The following table gathers 6 crystals that contain oxygen, together with their mean nearest-neighbour distance and density of states near the Fermi level as calculated at the PW91 level in GPAW. The mean atomic mass is included for comparison. It follows from the formula rather than from any calculation.

\begin{tabular}{lrrr}
\hline
crystal & mean nearest-neighbour distance (Å) & mean atomic mass (u) & DOS within 0.2 eV of the Fermi level (states/eV per atom) \\
\hline
SnO2 (fluorite) & 2.2186 & 50.2 & 0.01 \\
Bi2TeO2 (I4/mmm) & 2.5790 & 115.5 & 0.05 \\
LiInO (P4/mmm) & 2.1836 & 45.9 & 0.16 \\
ScAlIn2O6 (P4/mmm) & 2.0519 & 39.8 & 0.36 \\
InCuO2 (P-6m2) & 2.1859 & 52.6 & 0.45 \\
FeO (rock salt) & 2.1573 & 35.9 & 0.67 \\
\hline
\end{tabular}

As a rule, though not without exceptions, the crystals whose mean atomic mass is higher are also those whose mean nearest-neighbour distance is larger. Contrary to this tendency, ScAlIn2O6 has a higher mean atomic mass than FeO (39.8 u against 35.9 u), while its mean nearest-neighbour distance is smaller (2.0519 Å against 2.1573 Å). The mean nearest-neighbour distance ranges from 2.0519 Å for ScAlIn2O6 up to 2.5790 Å for Bi2TeO2.